Crystals that contain oxygen: band gaps

The table below lists the band gaps of 13 crystals that contain oxygen, calculated with PBE in GPAW 26.7.0. The calculations were performed on crystal structures that had first been relaxed with PBEsol. Unlike the other columns, the mean atomic mass is not calculated but is determined by the formula alone.

```json
[
  {"crystal": "Cd2GeSnO6 (R3)", "mean atomic mass (u)": 51.22, "band gap (eV)": 0.912},
  {"crystal": "BPO4 (P1)", "mean atomic mass (u)": 17.63, "band gap (eV)": 5.581},
  {"crystal": "MgBeO2 (P3m1)", "mean atomic mass (u)": 16.33, "band gap (eV)": 4.637},
  {"crystal": "ZnGeO3 (R3c)", "mean atomic mass (u)": 37.20, "band gap (eV)": 1.678},
  {"crystal": "SrTi3O6 (R32)", "mean atomic mass (u)": 32.72, "band gap (eV)": 0.000},
  {"crystal": "Zr2HfTiO8 (Immm)", "mean atomic mass (u)": 44.73, "band gap (eV)": 2.623},
  {"crystal": "SiO2 (P3_121)", "mean atomic mass (u)": 20.03, "band gap (eV)": 5.893},
  {"crystal": "NbAsO4 (Pna2_1)", "mean atomic mass (u)": 38.64, "band gap (eV)": 2.822},
  {"crystal": "ScAlO3 (I4/mcm)", "mean atomic mass (u)": 23.99, "band gap (eV)": 2.759},
  {"crystal": "BaSrRu2O6 (Amm2)", "mean atomic mass (u)": 52.31, "band gap (eV)": 0.000},
  {"crystal": "PbTe2O6 (P2_1/c)", "mean atomic mass (u)": 62.04, "band gap (eV)": 1.769},
  {"crystal": "Li4ZrO4 (Cmcm)", "mean atomic mass (u)": 20.33, "band gap (eV)": 4.508},
  {"crystal": "Cs2LiVO4 (Cmc2_1)", "mean atomic mass (u)": 48.46, "band gap (eV)": 3.993}
]
```

A tendency can be observed for the band gap to be smaller in crystals whose mean atomic mass is higher, though not without exceptions. Compared with SrTi3O6, Cs2LiVO4 has the higher mean atomic mass (48.46 u against 32.72 u) and nevertheless the larger band gap (3.993 eV against 0.000 eV), contrary to the tendency.